### The minimum direct gaps of crystals of space group P3m1

We consider here 11 crystals of space group P3m1, whose minimum direct gaps were computed with mBJ in VASP and are listed in the table that follows. All structures had been relaxed beforehand at the r2SCAN level. It should be borne in mind that the mean atomic mass follows from the formula rather than from the calculations.

| crystal | minimum direct gap (eV) | mean atomic mass (u) |
|---|---|---|
| AlIn2Sb3 | 0.744 | 103.65 |
| Cd4TeSe3 | 1.326 | 101.77 |
| Zn3HgS4 | 1.909 | 65.62 |
| MgZn8CdSe10 | 2.402 | 72.47 |
| MgZn2Te3 | 2.464 | 89.64 |
| MgZn2O3 | 3.058 | 33.84 |
| LaYIn2O6 | 3.073 | 55.35 |
| Al5GaN6 | 4.268 | 24.06 |
| LaAlO3 | 4.397 | 42.78 |
| La2LuY3O9 | 5.025 | 57.57 |
| Al5BN6 | 5.182 | 19.15 |

The extremes of minimum direct gap are found in Al5BN6 (5.182 eV) and AlIn2Sb3 (0.744 eV). A higher mean atomic mass tends to go with a smaller minimum direct gap in this table. Compare La2LuY3O9 with MgZn2O3: the mean atomic mass is higher for La2LuY3O9 (57.57 u, against 33.84 u), whereas the minimum direct gap is larger (5.025 eV, against 3.058 eV). Likewise, MgZn2Te3 has a higher mean atomic mass than Zn3HgS4 (89.64 u and 65.62 u respectively), but the minimum direct gap of MgZn2Te3, at 2.464 eV, is larger than that of Zn3HgS4, at 1.909 eV.